Crystals that contain tin compared by maximum lasting d-shell moment and maximum instantaneous d-shell moment

The table below lists the maximum lasting d-shell moment and maximum instantaneous d-shell moment of 11 crystals that contain tin, as calculated with PBEsol+DMFT in w2dynamics. The calculations use structures that had previously been relaxed with r2SCAN. DMFT describes the paramagnet at 600 K. The mean atomic mass is not a result of the calculations. It follows directly from the chemical formula.

| crystal | max. lasting moment of a d shell (μB) | mean atomic mass (u) | max. instantaneous moment of a d shell (μB) |
|---|---|---|---|
| SrMnSn (P4/nmm) | 4.70 | 87.1 | 4.73 |
| Fe2NiSn (F-43m) | 2.52 | 72.3 | 2.72 |
| TiSnH6 (Fm-3m) | 2.08 | 21.6 | 2.28 |
| VSnO4 (Cmmm) | 1.01 | 38.9 | 1.54 |
| CuSnO3 (R-3) | 0.93 | 46.1 | 0.97 |
| Nb3Sn (Pm-3n) | 0.18 | 99.4 | 1.75 |
| CoAuSn2 (P-3m1) | 0.17 | 123.3 | 1.36 |
| InNiAuSn (P3m1) | 0.06 | 122.3 | 0.96 |
| ZrPdSn (half-Heusler) | 0.02 | 105.5 | 0.81 |
| TiSnS4 (I-4) | 0.00 | 49.1 | 1.47 |
| TiPdSn (half-Heusler) | 0.00 | 91.0 | 1.64 |

On the whole, the maximum instantaneous d-shell moment is larger where the maximum lasting d-shell moment is larger, though the tendency is not without exceptions. Compare CuSnO3 with TiPdSn. The maximum lasting d-shell moment of CuSnO3 is 0.93 μB, that of TiPdSn 0.00 μB, and yet the maximum instantaneous d-shell moment of CuSnO3 (0.97 μB) is smaller than that of TiPdSn (1.64 μB).